# Summary of volume per atom, formation energy and density for crystals of space group Pm

Calculated values of volume per atom, formation energy and density are given below for 10 crystals of space group Pm. All calculations used revPBE and were run in SIESTA.

| crystal | volume per atom (Å³) | formation energy (eV/atom) | density (g/cm³) |
|---|---|---|---|
| NiPt3Si2Ge2 | 15.725 | −0.469 | 11.16 |
| ZrTi2NiSi4 | 15.907 | −0.534 | 4.67 |
| BeCd2HgSe4 | 27.169 | −0.526 | 5.73 |
| ZrTi2PdSi4 | 16.267 | −0.594 | 5.18 |
| ZrV3Si2Ge2 | 15.533 | −0.297 | 5.95 |
| Co3PtSi3Ge | 13.248 | −0.425 | 8.28 |
| Al3In3Co2Au2 | 18.652 | −0.134 | 8.34 |
| ZrTi2PtSi4 | 16.251 | −0.604 | 6.31 |
| NiRu3Si4 | 13.556 | −0.524 | 7.26 |
| BaSrVSbO6 | 18.007 | −2.283 | 4.55 |

- The data suggest that the formation energy is generally higher for crystals with a higher density.
- This does not hold for every pair. NiPt3Si2Ge2 has the higher density (11.16 g/cm³ against 5.95 g/cm³ for ZrV3Si2Ge2), yet its formation energy is lower: −0.469 eV/atom against −0.297 eV/atom.
- NiPt3Si2Ge2 shows the highest density in the table, at 11.16 g/cm³, whilst BaSrVSbO6 shows the lowest, at 4.55 g/cm³.